### The densities of states near the Fermi level of crystals of space group P3m1 from calculation

The following table gives 9 crystals of space group P3m1 together with their densities of states near the Fermi level, as obtained from PBEsol calculations run in PySCF. The structures themselves come from an earlier relaxation with PBE, not from the method used for the properties. The mean atomic mass, by contrast, is not a result of the calculations. It can be found from the formula.

```
crystal    mean atomic mass (u)  DOS within 0.2 eV of the Fermi level (states/eV per atom)
InAgAu3                  162.72                                                      0.329
Ge2SnPb3                 147.59                                                      0.196
SiGe3Pb2                 110.06                                                      0.153
Si2Ge3Pb                  80.21                                                      0.145
GaInAsN                   68.37                                                      0.120
CoNiRuSi6                 43.02                                                      0.377
NbVCN                     42.47                                                      0.514
B2SbP3                    39.38                                                      0.172
InB2P3                    38.23                                                      0.222
```

At one end of the range is NbVCN, whose density of states near the Fermi level is highest in the table at 0.514 states/eV per atom, and at the other end is GaInAsN, whose density of states near the Fermi level is lowest, at 0.120 states/eV per atom. We looked for a connection between mean atomic mass and density of states near the Fermi level in these data but found none that is clear. If we separate out the 3 crystals that contain germanium, their density of states near the Fermi level averages 0.165 states/eV per atom, against 0.289 states/eV per atom for the others.